Calculated values: maximum shift of a host atom, defect formation energy and outward shift of the neighbours of point defects in crystals that contain ruthenium

The table below lists the maximum shift of a host atom, defect formation energy and outward shift of the neighbours of 8 point defects in crystals that contain ruthenium, calculated with SevenNet-l3i5 in SevenNet.

| crystal | crystal structure | defect | max. shift of a host atom (Å) | defect formation energy (eV) | mean outward shift of neighbours (Å) |
|---|---|---|---|---|---|
| RuC2 | Pmmn | C vacancy, cell of 23 atoms | 1.2 | 2.90 | 0.057 |
| Al3Ru2 | I4/mmm | Al vacancy (next to 6 Al and 8 Ru), cell of 44 atoms | 0.4 | 2.39 | -0.037 |
| Sr2TiRuO6 | I4/m | O vacancy (site 2 of 2), cell of 29 atoms | 0.2 | 3.70 | 0.062 |
| Ru4Pb4O13 | F-43m | O vacancy (site 1 of 3), cell of 41 atoms | 0.1 | 2.99 | 0.097 |
| Ru4SiGe3 | R3 | Ge-on-Si antisite, cell of 32 atoms | 0.1 | 0.65 | 0.067 |
| IrRu | WC type | Ir vacancy, cell of 35 atoms | 0.1 | 1.69 | -0.048 |
| TiAlIrRu | Cmm2 | Ir-on-Ti antisite, +3.6% biaxial strain in the (110) plane, cell of 32 atoms | 0.1 | 1.66 | -0.009 |
| TaRuSb | half-Heusler | Sb-on-Ta antisite, cell of 24 atoms | 0.0 | 1.14 | 0.049 |

The largest outward shift of the neighbours belongs to the O vacancy in Ru4Pb4O13 (0.097 Å), the smallest to the Ir vacancy in IrRu (-0.048 Å). For the crystals listed, the defect formation energy varies without any clear dependence on the outward shift of the neighbours. For the neutral defects listed, energies refer to exchange of atoms with the pure elements.